This table gives longitudinal speed of sound, transverse speed of sound, formation energy and minimum optical phonon frequency for 12 crystals that contain hafnium. They were computed in SevenNet at the SevenNet-0 level.

| crystal | structure | longitudinal speed of sound (km/s) | transverse speed of sound (km/s) | formation energy (eV/atom) | min. optical phonon at Γ (cm⁻¹) |
|---|---|---|---|---|---|
| Hf2Ti3NbN6 | Cm | 6.83 | 3.39 | -1.668 | 84.2 |
| BaCaHf2O6 | Pmm2 | 5.83 | 3.22 | -3.361 | 73.6 |
| HfCu2Si2 | I4/mmm | 4.68 | 2.03 | -0.429 | 91.5 |
| HfTiCO | P4/mmm | 6.22 | 3.17 | -1.651 | 106.6 |
| HfMo3N4 | P2/m | 6.93 | 3.50 | -0.718 | -105.5 |
| SrCaHf2O6 | Amm2 | 5.42 | 2.99 | -3.346 | 60.8 |
| Hf2VWC4 | C2/m | 5.88 | 2.86 | -0.628 | 65.6 |
| ZrHfSnSe6 | P3m1 | 3.56 | 1.56 | -0.887 | 20.9 |
| Zr4Hf2B5C | P3m1 | 6.07 | 3.41 | -0.473 | 74.0 |
| HfNbRu2Mo4 | P4/mmm | 4.87 | 1.40 | -0.134 | 20.8 |
| ZrHfNbN3 | P3m1 | 6.49 | 2.97 | -1.495 | 90.9 |
| ZrHfTi2N4 | P4mm | 7.55 | 3.84 | -1.765 | 98.9 |

The longitudinal speed of sound is highest for ZrHfTi2N4 (7.55 km/s) and lowest for ZrHfSnSe6 (3.56 km/s). Across the table, the longitudinal speed of sound tends to be higher in crystals whose transverse speed of sound is higher. BaCaHf2O6 and ZrHfNbN3 go against this tendency. The transverse speed of sound of BaCaHf2O6 is higher (3.22 km/s against 2.97 km/s), yet its longitudinal speed of sound is lower: 5.83 km/s against 6.49 km/s. Splitting the table gives a mean longitudinal speed of sound of 6.95 km/s for the 4 crystals that contain nitrogen and 5.32 km/s for all others.

Any negative value in the phonon column represents an imaginary frequency. Such a value means that this form of the structure is not stable.